**Crystals that contain sulfur: calculated density, elastic constant C11, Young's modulus and formation energy**

The table below collects the density, elastic constant C11, Young's modulus and formation energy of 12 crystals that contain sulfur, all of which were calculated at the LDA level with GPAW.

```
crystal	density (g/cm³)	C11 (GPa)	Young's modulus (GPa)	formation energy (eV/atom)
MgHgS2 (P3m1)	5.2	87.69	45.10	-0.8943
MgHgS2 (P-4m2)	5.2	95.78	46.60	-0.8978
ZnHgS2 (P3m1)	6.4	97.86	64.07	-0.5573
ZrSeS (P3m1)	5.0	131.13	67.79	-1.5353
HfSeS (P3m1)	7.3	139.12	68.95	-1.5194
RbYS2 (R-3m)	3.9	97.67	78.66	-2.0414
Y4As2S3 (P-6m2)	4.7	122.47	87.32	-1.7421
Y4AsPS3 (P-6m2)	4.4	127.59	89.33	-1.7258
Mg2SnS3 (P-3m1)	3.8	123.55	106.77	-1.1876
WMoS4 (P-6m2)	6.6	254.71	113.89	-1.0760
AlGaS3 (R3c)	3.7	182.44	124.85	-0.9532
NaNbSeS (P-6m2)	5.2	167.37	128.02	-1.2588
```

MgHgS2 (P3m1) has the lowest Young's modulus in the table, 45.10 GPa, whereas that of NaNbSeS, 128.02 GPa, is the highest. Taken together, the entries show the elastic constant C11 growing with the Young's modulus in most cases, so that a higher Young's modulus mostly goes with a higher elastic constant C11. One pair that goes against it is Y4As2S3 and ZrSeS. Although Y4As2S3 has the higher Young's modulus, 87.32 GPa compared with 67.79 GPa, its elastic constant C11 of 122.47 GPa is lower than the 131.13 GPa of ZrSeS. Likewise, Mg2SnS3 has a higher Young's modulus than HfSeS, with 106.77 GPa against 68.95 GPa, but its elastic constant C11 of 123.55 GPa is nonetheless lower than that of HfSeS, which is 139.12 GPa. Averaged over the 3 crystals that contain mercury, the Young's modulus is 51.92 GPa, while the other crystals average 96.18 GPa.